Calculated ionisation energy and mean nearest-neighbour distance of films with (010) faces

Below are ionisation energy and mean nearest-neighbour distance of 12 films with (010) faces, all computed with PBEsol in the unnamed code.

| crystal | crystal structure | film | ionisation energy (eV) | mean nearest-neighbour distance (Å) |
|---|---|---|---|---|
| Ba2SrS3(010) | Immm | 9.3 Å | 4.34 | 3.038 |
| Na2Ag3Cl5(010) | C2/m | 3.9 Å | 5.68 | 2.474 |
| Ga4SbAsP2(010) | Cm | 8.0 Å | 5.02 | 2.387 |
| In4Te3O3(010) | Cm | 6.3 Å | 5.49 | 2.293 |
| CaF2(010) | Pnma | 3.6 Å | 9.23 | 2.219 |
| Cs2CuAuO2(010) | C2/m | 8.7 Å | 2.54 | 2.195 |
| ScInN2(010) | Cm | 7.1 Å | 4.55 | 2.052 |
| Mg2TaN3(010) | C2/m | 9.2 Å | 4.62 | 2.047 |
| AlGa3PN3(010) | Cm | 8.3 Å | 5.11 | 1.945 |
| NbGaO4(010) | Cmmm | 13.4 Å | 7.23 | 1.941 |
| CdGeN2(010) | – | 14 Å, Cd at the surface | 5.87 | 1.929 |
| YCN(010) | C2/m | 5.6 Å | 2.40 | 1.654 |

The largest mean nearest-neighbour distance belongs to Ba2SrS3(010) (3.038 Å), the smallest to YCN(010) (1.654 Å). Ionisation energy and mean nearest-neighbour distance are not clearly related in these data.